## Calculated defect formation energy and maximum gap near the Fermi level of point defects in crystals that contain sulfur

Using PBE+D3(BJ) as implemented in Quantum ESPRESSO, we obtain the defect formation energy and maximum gap near the Fermi level of 7 point defects in crystals that contain sulfur, shown in the table.

```
crystal,crystal structure,defect,defect formation energy (eV),max. gap near the Fermi level (eV)
AlPS4,P222,"P vacancy (site 2 of 2), cell of 23 atoms",4.23,1.6
Ga4SeS3,P3m1,"S vacancy (site 2 of 3), cell of 31 atoms",3.23,0.5
Sb2SeSI2,Pmn2_1,"Sb vacancy (5-fold site), cell of 23 atoms",2.80,0.7
Ga8Se7S,P1,"Ga vacancy (site 1 of 8), cell of 31 atoms",2.24,0.8
ZnIn2S4,R3m,"S vacancy (next to 4 In), cell of 27 atoms",1.60,0.8
SiSnSe2S2,Pm,"S vacancy (next to 2 Si and 1 Sn), cell of 23 atoms",1.53,0.4
Sb4Te4SeS,Pm,"Cu interstitial, cell of 31 atoms",0.95,0.4
```

A larger maximum gap near the Fermi level largely goes together with a higher defect formation energy, though not for every pair of crystals. The tendency does not hold for the S vacancy in ZnIn2S4 and the S vacancy in Ga4SeS3. With a maximum gap near the Fermi level of 0.8 eV, the S vacancy in ZnIn2S4 exceeds the S vacancy in Ga4SeS3 (0.5 eV) in this respect, but its defect formation energy of 1.60 eV is lower than that of the S vacancy in Ga4SeS3, which is 3.23 eV.

The defect energies describe neutral defects, with atoms exchanged with the pure elements.